## Crystals that contain sodium: calculated volume per atom and density

Using MACE-MPA-0 as implemented in MACE 0.3.16, we computed the volume per atom and density of 10 crystals that contain sodium. The table below summarizes these values. The mean atomic mass is included for reference and is obtained from the formula alone, not from the calculations.

<table>
<tr><th>crystal</th><th>volume per atom (Å³)</th><th>mean atomic mass (u)</th><th>density (g/cm³)</th></tr>
<tr><td>Na3CuO2 (R-3c)</td><td>15.2</td><td>27.42</td><td>3.0</td></tr>
<tr><td>Na3IO (Pm-3m)</td><td>21.5</td><td>42.37</td><td>3.3</td></tr>
<tr><td>Na2CdGeO4 (Pmm2)</td><td>12.0</td><td>36.88</td><td>5.1</td></tr>
<tr><td>NaAs (P4/mmm)</td><td>20.7</td><td>48.96</td><td>3.9</td></tr>
<tr><td>NaLaZr2O6 (P4/mmm)</td><td>14.4</td><td>44.03</td><td>5.1</td></tr>
<tr><td>BaNaP6 (Cm)</td><td>23.6</td><td>43.27</td><td>3.0</td></tr>
<tr><td>NaGa4 (I4/mmm)</td><td>21.0</td><td>60.38</td><td>4.8</td></tr>
<tr><td>NaLaZr2O6 (I-42m)</td><td>14.0</td><td>44.03</td><td>5.2</td></tr>
<tr><td>NaGaO2 (P6_3/mmc)</td><td>12.7</td><td>31.18</td><td>4.1</td></tr>
<tr><td>K3NaBr2O (I4mm)</td><td>30.5</td><td>45.16</td><td>2.5</td></tr>
</table>

The volume per atom ranges from 12.0 Å³ for Na2CdGeO4 up to 30.5 Å³ for K3NaBr2O. In general, the density is lower where the volume per atom is larger, although the trend is not strict. Compare NaLaZr2O6 (P4/mmm) with NaGaO2. The volume per atom is larger for NaLaZr2O6 (P4/mmm) (14.4 Å³ against 12.7 Å³), but the density of NaLaZr2O6 (P4/mmm) is higher (5.1 g/cm³ against 4.1 g/cm³). The higher density of NaLaZr2O6 (P4/mmm) compared with NaGaO2, despite its larger volume per atom, follows from its mean atomic mass of 44.03 u, which exceeds the 31.18 u of NaGaO2. Another case that runs against the trend involves NaGa4 and Na3CuO2. Although the volume per atom of NaGa4 is larger (21.0 Å³ versus 15.2 Å³), its density (4.8 g/cm³) is higher than that of Na3CuO2 (3.0 g/cm³). Density is the mean atomic mass divided by the volume per atom, so NaGa4 can be denser than Na3CuO2 while taking up more room per atom. Its atoms average 60.38 u, compared with 27.42 u for Na3CuO2.